In this round I calculated formation energy, Fermi velocity and mean nearest-neighbour distance for 15 crystals that contain niobium using VASP 6.6.1 with PW91, and I list the values here.

```
crystal,formation energy (eV/atom),mean Fermi velocity (×10⁵ m/s),mean nearest-neighbour distance (Å)
NbN (wurtzite),-0.74,3.1,2.0005
Nb2C (CdI2 type),-0.55,3.0,2.1995
NbC (rock salt),-0.54,7.8,2.2558
NbP (rock salt),-0.61,6.5,2.5479
TaNbSi (P3m1),-0.04,5.3,2.5574
NbAlCo2 (P4/mmm),-0.32,2.5,2.5803
NbRh (NiAs type),-0.06,4.1,2.6492
NbSi2 (I4/mmm),-0.40,6.6,2.7029
NbPt (NiAs type),-0.14,3.3,2.7047
NbGa3 (I4/mmm),-0.29,3.4,2.7055
Nb2CuRu (P4/mmm),0.00,3.2,2.7478
NbMo (R-3m),0.26,5.7,2.7492
NbMo (Cmmm),-0.07,7.6,2.7915
NbMo (CsCl type),-0.11,8.4,2.8041
Nb3W (P4/mmm),-0.02,5.3,2.8415
```

On the whole, a higher formation energy is mostly found in the crystals whose mean nearest-neighbour distance is larger. The trend fails for NbGa3 and TaNbSi. NbGa3 leads in mean nearest-neighbour distance, 2.7055 Å to 2.5574 Å, and yet its formation energy of -0.29 eV/atom is lower than the -0.04 eV/atom of TaNbSi.

Of the crystals in the table, NbMo (R-3m) has the highest formation energy (0.26 eV/atom) and NbN the lowest formation energy (-0.74 eV/atom). I compared NbP and TaNbSi, whose mean nearest-neighbour distance is almost the same at 2.5479 Å and 2.5574 Å. Their formation energy, however, is clearly different, -0.61 eV/atom for the first and -0.04 eV/atom for the second.